# Point defects in crystals that contain boron: density of states near the Fermi level and defect formation energy

This brief covers 12 point defects in crystals that contain boron. Their density of states near the Fermi level and defect formation energy, as listed in the table, were calculated with PBE in SIESTA 5.4.2.

| crystal | crystal structure | defect | DOS within 0.4 eV of the Fermi level (states/eV per atom) | defect formation energy (eV) |
|---|---|---|---|---|
| LaB6 | Pm-3m | La interstitial, cell of 29 atoms | 0.19 | 9.8 |
| LiBC5 | Amm2 | C vacancy (site 1 of 3), cell of 27 atoms | 0.10 | 6.7 |
| TiCrMo2B4 | Amm2 | Mo vacancy, cell of 23 atoms | 0.47 | 3.5 |
| Ti6GaBSb | P-6 | Ti vacancy (14-fold site), cell of 26 atoms | 0.97 | 3.5 |
| TaWB2 | R-3m | C interstitial, cell of 29 atoms | 0.30 | 2.2 |
| Mg3FeB8 | Cmmm | Mg vacancy (site 2 of 2), cell of 23 atoms | 0.34 | 2.1 |
| CoNiB2 | Amm2 | Co vacancy, cell of 23 atoms | 0.46 | 1.8 |
| FeNiB2 | Pmn2_1 | Fe vacancy, cell of 31 atoms | 0.44 | 1.6 |
| Ru2B3 | P6_3/mmc | H interstitial, cell of 41 atoms | 0.23 | 1.2 |
| LiB2C4 | Cmmm | C-on-B antisite, cell of 28 atoms | 0.15 | −1.5 |
| YB2 | P6/mmm | O interstitial, cell of 25 atoms | 0.29 | −1.9 |
| ZrAlB4 | Pmmm | Zr-on-Al antisite, cell of 24 atoms | 0.17 | −3.0 |

The highest defect formation energy in the table belongs to the La interstitial in LaB6 (9.8 eV). The lowest belongs to the Zr-on-Al antisite in ZrAlB4 (−3.0 eV). Within this set, the defect formation energy shows no consistent dependence on the density of states near the Fermi level.